Computed density and mean nearest-neighbour distance for crystals that contain copper

This table collects calculated density and mean nearest-neighbour distance for 15 crystals that contain copper, obtained with CHGNet 0.3.0 in the chgnet package. The mean atomic mass column is derived from the formula, not from the calculations.

| crystal | structure | density (g/cm³) | mean atomic mass (u) | mean nearest-neighbour distance (Å) |
|---|---|---|---|---|
| Li2VCuS4 | P-42m | 2.3 | 32.1 | 2.2602 |
| Mg2Cu | antifluorite | 3.1 | 37.4 | 2.7012 |
| Ti2Cr2CuAgS8 | Imm2 | 4.0 | 44.8 | 2.3704 |
| FeCuSO | P3m1 | 4.6 | 41.9 | 2.0751 |
| PrAl3Cu | I4mm | 4.9 | 57.1 | 2.6134 |
| MnCuO2 | P-1 | 5.1 | 37.6 | 1.8724 |
| BaSrCu6O8 | Immm | 5.3 | 45.9 | 2.0375 |
| AlCuO2 | R-3m | 5.4 | 30.6 | 2.0321 |
| ZnCu2GeTe4 | I-42m | 5.7 | 96.9 | 2.6072 |
| In2CuSnO6 | P-6m2 | 6.5 | 50.8 | 2.0240 |
| Ni2CuO3 | P-3m1 | 6.7 | 38.2 | 2.1093 |
| CuAg7O4 | R-3m | 6.8 | 73.6 | 2.0378 |
| LaCu5 | P6/mmm | 8.0 | 76.1 | 2.6044 |
| NiCu | C2/m | 9.1 | 61.1 | 2.4947 |
| CuBi | NiAs type | 10.4 | 136.3 | 2.7072 |

The highest density in the table belongs to CuBi, at 10.4 g/cm³, and the lowest to Li2VCuS4, at 2.3 g/cm³. Most crystals with a higher density also show a higher mean atomic mass. The tendency does not hold for AlCuO2 and Ti2Cr2CuAgS8. Although AlCuO2 has a higher density, 5.4 g/cm³ against 4.0 g/cm³, its mean atomic mass of 30.6 u is lower than the 44.8 u of Ti2Cr2CuAgS8. Ti2Cr2CuAgS8 and AlCuO2 differ in both mean atomic mass and volume per atom. Ti2Cr2CuAgS8 has the heavier atoms. Its volume per atom, 18.473 Å³ against 9.468 Å³, is also larger. The volume difference is the larger effect, so Ti2Cr2CuAgS8 is the less dense crystal. Averaged over the 3 crystals that contain sulfur, the density is 3.6 g/cm³. The remaining crystals average 6.4 g/cm³. These results do not establish that every crystal listed can be synthesised. Some of the crystals are known only from calculations.